### Table of formation energy and degree of spin polarisation near the Fermi level for crystals that contain copper

For 12 crystals that contain copper, I ran PBE calculations in VASP and collected the formation energy and degree of spin polarisation near the Fermi level in the table below.

| crystal | structure | formation energy (eV/atom) | degree of spin polarisation (%) |
|---|---|---|---|
| Ti2ZnCuO6 | R3 | -2.1533 | 99.93 |
| Mg2Cu3O5 | C2/m | -1.3481 | 18.29 |
| NbCu2BiO6 | R-3 | -1.3459 | 82.61 |
| Fe2Cu3Pt2 | I4/mmm | -0.0968 | 39.92 |
| MnAlInCu | P4mm | -0.0228 | 5.66 |
| Al2CoCu2 | R3m | -0.0034 | 38.30 |
| Co9Cu | Amm2 | 0.0368 | 60.63 |
| MnCu3Sb2 | P4mm | 0.0550 | 16.91 |
| MnInCu2 | Heusler | 0.0669 | 13.49 |
| LaMnCu | Imma | 0.0934 | 38.66 |
| FeCu | I4_1/amd | 0.1685 | 53.69 |
| Cu6PdRuN2 | P4/mmm | 0.3679 | 66.71 |

The formation energy does not follow the degree of spin polarisation near the Fermi level in any clear way across these crystals. Split the table into the 3 crystals that contain oxygen and the others: the mean formation energy is -1.6158 eV/atom for the first group and 0.0739 eV/atom for the second. Ti2ZnCuO6 sits at the low end with a formation energy of -2.1533 eV/atom, and Cu6PdRuN2 at the high end with 0.3679 eV/atom.